## Computed band gap and ionisation energy of films that contain arsenic

Calculations with PBE+D3(BJ) in VASP 6.6.1 were carried out for 11 films that contain arsenic. The table lists the resulting band gap and ionisation energy. The structures were not relaxed in these runs. They had been relaxed earlier with PBEsol.

```
crystal          crystal structure                     film  band gap (eV)  ionisation energy (eV)
CaAlAs(11-20)                 P3m1                    9.9 Å          0.331                   3.670
BaZnAsF(100)                P4/nmm                    4.2 Å          1.049                   3.931
Ga3SbAs2(11-20)               P3m1                    8.3 Å          0.820                   4.756
AlGa2SbAs2(010)               Imm2                    8.3 Å          0.752                   4.761
InAs(110)                        –  11 Å, As at the surface          0.679                   4.828
GaBSbAs(11-20)                 R3m                    7.7 Å          0.562                   4.832
GaAs(10-10)               wurtzite                   13.9 Å          0.826                   4.841
AlIn2As3(100)                 Imm2                    6.3 Å          0.402                   5.031
Ga5As3P2(11-20)                R3m                    7.9 Å          1.047                   5.083
AlGa2As3(11-20)               P3m1                    6.0 Å          0.229                   5.096
Al3AsP2(11-20)                P3m1                    7.8 Å          1.254                   5.602
```

Of all entries, Al3AsP2(11-20) had the highest ionisation energy (5.602 eV) and CaAlAs(11-20) the lowest (3.670 eV). Across these crystals, the band gap gave no useful indication of the ionisation energy. The band gap of BaZnAsF(100) (1.049 eV) was close to that of Ga5As3P2(11-20) (1.047 eV), while the ionisation energy differed markedly, at 3.931 eV and 5.083 eV.